Comparison of volume per atom and minimum direct gap across crystals that contain silicon

This page collects the volume per atom and minimum direct gap of 18 crystals that contain silicon, as calculated with vdW-DF-cx in SIESTA. The mean atomic mass is not a calculated result. It follows directly from the chemical formula.

| crystal | structure | mean atomic mass (u) | volume per atom (Å³) | minimum direct gap (eV) |
|---|---|---|---|---|
| SiO2 | P6_222 | 20 | 13.874 | 5.691 |
| SiO2 | P4_2/mnm | 20 | 7.978 | 5.029 |
| SiC | R3m | 20 | 10.578 | 3.208 |
| MgSiN2 | Pna2_1 | 20 | 10.895 | 4.472 |
| MgSiN2 | I-42d | 20 | 10.854 | 3.646 |
| TiSiO4 | Pmma | 23 | 20.767 | 3.406 |
| TiSiO4 | P2_1/c | 23 | 9.167 | 1.472 |
| TiSiC2 | P6_3mc | 25 | 11.834 | 1.208 |
| Si2SnO6 | C222 | 30 | 16.119 | 3.064 |
| CrSi2 | P6_222 | 36 | 11.823 | 0.525 |
| HfSi2O6 | C222 | 37 | 17.043 | 5.339 |
| Si7Sn | P-4m2 | 39 | 22.212 | 0.348 |
| SiSnC2 | P-4m2 | 43 | 13.226 | 2.026 |
| Ca3SiSe | P3m1 | 45 | 28.003 | 0.834 |
| SiGe | P3m1 | 50 | 22.071 | 0.657 |
| SiGe | Pmma | 50 | 21.951 | 0.603 |
| SiGe2 | I-4m2 | 58 | 22.574 | 0.553 |
| RuSi | P2_13 | 65 | 13.167 | 0.315 |

Broadly speaking, crystals whose mean atomic mass is higher mostly have a smaller minimum direct gap. One exception is HfSi2O6 against SiC: HfSi2O6 has the higher mean atomic mass (37 u against 20 u), yet its minimum direct gap is larger, at 5.339 eV compared with 3.208 eV. The same happens with Ca3SiSe and CrSi2: Ca3SiSe has the higher mean atomic mass (45 u vs 36 u), while its minimum direct gap (0.834 eV) is larger than that of CrSi2 (0.525 eV).